### Crystals of three elements: calculated Poisson's ratio, shear modulus, density and Debye temperature

We calculated the Poisson's ratio, shear modulus, density and Debye temperature of 8 crystals of three elements with SevenNet-0 in SevenNet. The table gives the values.

\begin{tabular}{lrrrrr}
\hline
crystal & structure & Poisson's ratio & shear modulus (GPa) & density (g/cm³) & elastic Debye temperature (K) \\
\hline
BaInH3 & cubic perovskite & 0.430 & 4.6 & 5.29 & 125.43 \\
MgCd4O5 & Cm & 0.388 & 22.9 & 5.75 & 266.70 \\
BaPbO3 & Imma & 0.357 & 29.2 & 7.89 & 253.19 \\
V3AlO6 & R3 & 0.394 & 41.3 & 4.46 & 471.50 \\
ZrHfSi4 & P2/c & 0.329 & 50.1 & 6.47 & 366.04 \\
HfVN2 & Pmmm & 0.406 & 57.3 & 10.16 & 365.65 \\
HfGeO4 & P4/nbm & 0.365 & 70.1 & 8.37 & 444.36 \\
Zr3HfN4 & P4/mmm & 0.334 & 99.9 & 8.68 & 492.77 \\
\hline
\end{tabular}

A higher shear modulus tended to go with a higher density in this set. V3AlO6 did not follow this tendency. Its shear modulus was higher than that of MgCd4O5 (41.3 GPa against 22.9 GPa), yet its density was lower, at 4.46 g/cm³ against 5.75 g/cm³. In this set, the density was highest for HfVN2, with 10.16 g/cm³, and lowest for V3AlO6, with 4.46 g/cm³. A mean density of 8.42 g/cm³ was found for the 4 crystals that contain hafnium, and one of 5.85 g/cm³ for all others.